## Computed minimum direct gap, electron affinity and surface energy of selected films with (001) faces

Using VASP at the PBEsol level, we calculated the minimum direct gap, electron affinity and surface energy of 11 films with (001) faces. The values are listed below.

| crystal | crystal structure | film | minimum direct gap (eV) | electron affinity (eV) | surface energy (J/m²) |
|---|---|---|---|---|---|
| La2SO6(001) | C2/c | 15.9 Å | 4.1 | 1.0 | 0.788 |
| MgHf2O5(001) | Cmcm | 15.5 Å | 3.9 | 1.8 | 1.836 |
| LiAlO2(001) | P4_12_12 | 11.0 Å | 3.8 | 2.5 | 1.709 |
| LaNbO4(001) | I4_1/a | 5.8 Å | 4.2 | 2.6 | 0.698 |
| MgSiO3(001) | C2/m | 5.5 Å | 2.9 | 3.6 | 1.308 |
| ZnF2(001) | rutile | 7.8 Å | 3.6 | 4.0 | 0.760 |
| BaZrS3(001) | Pnma | 3.5 Å | 0.6 | 4.1 | 0.894 |
| Na3SbS4(001) | I-43m | 14.2 Å | 2.0 | 4.1 | 0.263 |
| SnO2(001) | Fd-3m | 6.7 Å | 1.2 | 5.2 | 0.943 |
| SiGeO4(001) | P-42_1m | 16.7 Å | 1.0 | 5.3 | 2.602 |
| NaIO4(001) | I4_1/a | 8.8 Å | 2.1 | 6.1 | 0.195 |

The surface energy and the electron affinity do not appear to be related in any clear way for these crystals. For the 8 crystals that contain oxygen, the mean surface energy comes to 1.260 J/m². For all other crystals it is 0.639 J/m². At the top of the range for surface energy is SiGeO4(001), with 2.602 J/m². At the bottom is NaIO4(001), with 0.195 J/m².